Table of Poisson's ratio, elastic constant C33 and elastic constant C12, calculated with SevenNet-l3i5+D3(BJ) in SevenNet 0.13.0, covering 11 crystals of two elements.

| crystal | Poisson's ratio | C33 (GPa) | C12 (GPa) |
|---|---|---|---|
| HgF (I4/mmm) | 0.42 | 162 | 31.1 |
| HgBr (I4/mmm) | 0.32 | 84 | 15.5 |
| Mg3Sb2 (P-3m1) | 0.36 | 81 | 43.8 |
| HgCl (I4/mmm) | 0.32 | 63 | 14.5 |
| Sb2Te3 (R-3m) | 0.31 | 50 | 25.6 |
| Sc2Te3 (R-3m) | 0.25 | 46 | 12.7 |
| ZrSe2 (CdI2 type) | 0.27 | 46 | 29.2 |
| Bi2Te3 (R-3m) | 0.30 | 45 | 22.4 |
| WS2 (P6_3/mmc) | 0.28 | 44 | 92.1 |
| SnSe2 (CdI2 type) | 0.28 | 26 | 32.6 |
| HO (P4_12_12) | 0.21 | 8 | 17.6 |

Most crystals with a higher Poisson's ratio have a higher elastic constant C33 too, but the trend is not strict. The trend fails for WS2 and Sc2Te3. Although the Poisson's ratio of WS2 is higher (0.28, against 0.25), its elastic constant C33 is lower, at 44 GPa against 46 GPa.